### Results for scandium vacancies: outward shift of the neighbours and defect formation energy

This section turns to 9 scandium vacancies, whose outward shift of the neighbours and defect formation energy were computed with r2SCAN as implemented in VASP and are listed in the table that follows.

```
crystal    crystal structure                                      defect  mean outward shift of neighbours (Å)  defect formation energy (eV)
ScNiSb          half-Heusler                Sc vacancy, cell of 23 atoms                                  0.02                           4.0
ScZrAgSe4               Imma                Sc vacancy, cell of 27 atoms                                  0.04                           7.2
Sc3C2F                 P-3m1  Sc vacancy (6-fold site), cell of 23 atoms                                  0.08                           8.9
ScGaN2                  R-3m                Sc vacancy, cell of 27 atoms                                  0.10                           9.1
Sc7AlN8                 P2/m  Sc vacancy (site 2 of 5), cell of 31 atoms                                  0.12                          10.3
Sc4AlN5                 C2/m  Sc vacancy (site 1 of 2), cell of 29 atoms                                  0.13                           9.9
Sc3InN4                Pm-3m                Sc vacancy, cell of 31 atoms                                  0.14                           9.6
ScInN2                  P3m1  Sc vacancy (site 2 of 3), cell of 35 atoms                                  0.15                           9.6
Y2Sc3InN6               C2/m  Sc vacancy (site 1 of 2), cell of 23 atoms                                  0.16                           9.9
```

Of all the crystals listed, the Sc vacancy in Y2Sc3InN6 shows the largest outward shift of the neighbours (0.16 Å), while the smallest outward shift of the neighbours belongs to the Sc vacancy in ScNiSb (0.02 Å). As a rough tendency, rather than a strict rule, the defect formation energy is higher for those crystals whose outward shift of the neighbours is larger. An exception can be seen in the Sc vacancy in ScInN2 compared with the Sc vacancy in Sc7AlN8, since the Sc vacancy in ScInN2 has a larger outward shift of the neighbours (0.15 Å as opposed to 0.12 Å) but a lower defect formation energy (9.6 eV as opposed to 10.3 eV). For the 6 crystals that contain nitrogen, the outward shift of the neighbours averages 0.13 Å, whereas for the remaining crystals it averages 0.05 Å.

Here the defects carry no charge, and their energies are defined with respect to atoms exchanged with the pure elements.